### Crystals of space group R3m that contain oxygen: mean nearest-neighbour distance, density, formation energy and band gap

Here we look at 19 crystals of space group R3m that contain oxygen. Their mean nearest-neighbour distance, density, formation energy and band gap were calculated with PBE, using the unnamed plane-wave code, and are given in the table. One limitation is that calculations like this say nothing about whether each crystal can be made. Some are so far only on paper.

| crystal | mean nearest-neighbour distance (Å) | density (g/cm³) | formation energy (eV/atom) | band gap (eV) |
|---|---|---|---|---|
| AlBiO3 | 1.9565 | 8.2 | −2.0392 | 2.576 |
| TiSiO4 | 1.6783 | 1.9 | −2.8895 | 3.680 |
| Al2O3 | 1.8831 | 3.6 | −2.8911 | 4.007 |
| EuGdO2 | 2.2971 | 7.1 | −2.7130 | 0.000 |
| BaSrTi2O6 | 2.0484 | 5.4 | −3.1157 | 2.419 |
| GaInFeO4 | 2.0098 | 5.9 | −1.4388 | 0.000 |
| Na2Nb2Te3O3 | 2.5047 | 5.1 | −1.1944 | 0.000 |
| Zn2Al2CdO6 | 1.9649 | 5.2 | −1.9351 | 0.754 |
| In4CdAs4O | 2.5240 | 5.4 | −0.3305 | 0.000 |
| MgAlInO4 | 1.9609 | 4.7 | −2.3739 | 2.478 |
| Mg2ZnGeO4 | 2.1721 | 4.9 | −1.7738 | 1.696 |
| RuBiO3 | 2.0654 | 8.8 | −0.8010 | 0.000 |
| GaInCdO4 | 2.0637 | 6.5 | −1.4734 | 0.627 |
| Na2V2S3O3 | 2.2095 | 3.2 | −1.3830 | 0.000 |
| ZrHf2SnO8 | 2.2051 | 8.6 | −2.8582 | 2.534 |
| KNbO3 | 2.0693 | 4.5 | −2.5254 | 2.496 |
| VBiO3 | 2.0135 | 7.9 | −1.6487 | 0.000 |
| ScInCdO4 | 2.1319 | 5.6 | −2.0484 | 1.237 |
| ScBiO3 | 2.0628 | 6.6 | −2.3177 | 2.871 |

We split the table into the 4 crystals that contain aluminium and the others. The mean band gap is 2.454 eV for the first group and 1.171 eV for the second. In general, the formation energy goes down as the band gap goes up, although not in every case. Mg2ZnGeO4 and EuGdO2 depart from this pattern. The band gap is larger for Mg2ZnGeO4 (1.696 eV) than for EuGdO2 (0.000 eV), yet the formation energy of Mg2ZnGeO4, at −1.7738 eV/atom, is higher than the −2.7130 eV/atom found for EuGdO2.